Calculated mean nearest-neighbour distance and elastic constant C33 of crystals of space group P3m1

For 12 crystals of space group P3m1, the mean nearest-neighbour distance and elastic constant C33 were calculated with PET-OMat-S using UPET 0.3.1. The results are given in the table below.

\begin{tabular}{lrr}
\hline
crystal & mean nearest-neighbour distance (Å) & C33 (GPa) \\
\hline
CdCo3O4 & 2.0060 & 177.59 \\
Ca2SbI & 3.1218 & 48.19 \\
TiWC & 2.1175 & 389.41 \\
TaVC & 2.1061 & 396.97 \\
CuAuPd2 & 2.6933 & 237.15 \\
AlGa4BN6 & 1.8489 & 409.82 \\
GaIn5Sb6 & 2.8289 & 79.46 \\
Fe2Co7Pd & 2.4735 & 263.95 \\
CoCuSe2 & 2.3274 & 90.79 \\
Al3NiPd & 2.4862 & 258.14 \\
Al2GaP3 & 2.3832 & 161.60 \\
MgHg3Te2Se2 & 2.7579 & 59.98 \\
\hline
\end{tabular}

The mean nearest-neighbour distance ranged from 1.8489 Å for AlGa4BN6 to 3.1218 Å for Ca2SbI. When the crystals were compared pairwise, the one with the higher elastic constant C33 usually had the smaller mean nearest-neighbour distance. The trend was broken by CuAuPd2 and CoCuSe2: although the elastic constant C33 was higher for CuAuPd2 (237.15 GPa) than for CoCuSe2 (90.79 GPa), the mean nearest-neighbour distance of CuAuPd2 was larger, at 2.6933 Å against 2.3274 Å.